The table lists 12 crystals that contain titanium together with their density, formation energy and volume per atom, as calculated with r2SCAN in the unnamed code.

\begin{tabular}{lrrr}
\hline
crystal & density (g/cm³) & formation energy (eV/atom) & volume per atom (Å³) \\
\hline
Sr2CaTi3O9 (P4/mmm) & 4.7 & -3.4334 & 11.76 \\
ZrTiMo2Si4 (Pmm2) & 5.9 & -0.3235 & 15.69 \\
TiTa (CsCl type) & 10.9 & 0.1394 & 17.38 \\
Ba2CaTi3O9 (P-3m1) & 5.4 & -3.3853 & 12.32 \\
Ti2Pd3MoGe3 (Amm2) & 8.7 & -0.5112 & 15.41 \\
TiWMoC2 (R3m) & 10.0 & -0.2879 & 11.64 \\
TiCrC2 (R-3m) & 5.6 & -0.4237 & 9.12 \\
HfTi3Se8 (P1) & 6.1 & -1.1686 & 21.64 \\
NaTiO2 (R3m) & 4.0 & -2.6434 & 10.58 \\
TiZn (CsCl type) & 6.2 & -0.2346 & 15.21 \\
Ti3MoC4 (I4/mmm) & 5.9 & -0.8365 & 10.11 \\
ZrTiN2 (R-3m) & 6.4 & -1.8943 & 10.78 \\
\hline
\end{tabular}

The formation energy ranges from −3.4334 eV/atom for Sr2CaTi3O9 up to 0.1394 eV/atom for TiTa. On the whole, the formation energy follows the density upward, although some crystals may not fit the trend. Compare ZrTiN2 with TiCrC2. The density is higher for ZrTiN2 (6.4 g/cm³ against 5.6 g/cm³), but the formation energy of ZrTiN2 is lower (−1.8943 eV/atom against −0.4237 eV/atom). The same happens with Ti2Pd3MoGe3 and ZrTiMo2Si4. At 8.7 g/cm³, Ti2Pd3MoGe3 has the higher density (5.9 g/cm³ for ZrTiMo2Si4), and still its formation energy of −0.5112 eV/atom is lower than the −0.3235 eV/atom found for ZrTiMo2Si4. For the 3 crystals that contain oxygen, the formation energy comes to −3.1540 eV/atom on average, against −0.6157 eV/atom for the remaining ones.